Crystals of three elements: Young's modulus, bulk modulus, density and minimum optical phonon frequency

The table lists Young's modulus, bulk modulus, density and minimum optical phonon frequency for 11 crystals of three elements, all calculated with SevenNet-l3i5 in SevenNet 0.13.0.

```
crystal   structure  Young's modulus (GPa)  bulk modulus (GPa)  density (g/cm³)  min. optical phonon at Γ (cm⁻¹)
HfTiBr6       Fm-3m                     45               35.63            4.041                           -28.80
Ba2As2O5     P2_1/c                     49               36.61            4.979                            39.42
TiSiO4           P2                     50               60.72            2.285                            16.87
Ga5As4P         R3m                     81               62.47            4.881                            42.29
In2CO          P3m1                     98               94.43            6.359                            83.75
SrHfP2         R-3m                    110               82.24            5.935                            79.14
ZrNi6Mo        Pmm2                    118              188.14            8.969                            96.62
ZnAlW2       P4/mmm                    120              205.28           12.574                            80.82
MnCu3N       P4/mmm                    122              184.59            7.530                           -65.21
MnReGe2        P2_1                    151              145.77           11.038                            65.85
TaSbO5         Amm2                    174              177.52            6.421                            35.19
```

Looking at the density alone, the range runs from 2.285 g/cm³ for TiSiO4 to 12.574 g/cm³ for ZnAlW2. Crystals with a higher bulk modulus mostly have a higher density as well, though not without exceptions. Compare MnCu3N with MnReGe2: MnCu3N has the higher bulk modulus, 184.59 GPa against 145.77 GPa, and still its density (7.530 g/cm³) is lower than that of MnReGe2 (11.038 g/cm³). For the 4 crystals that contain oxygen, the mean density comes to 5.011 g/cm³. The other crystals give a mean of 7.853 g/cm³. Reading the table: each phonon frequency listed with a minus sign is imaginary. Where one appears, the structure is not stable as given.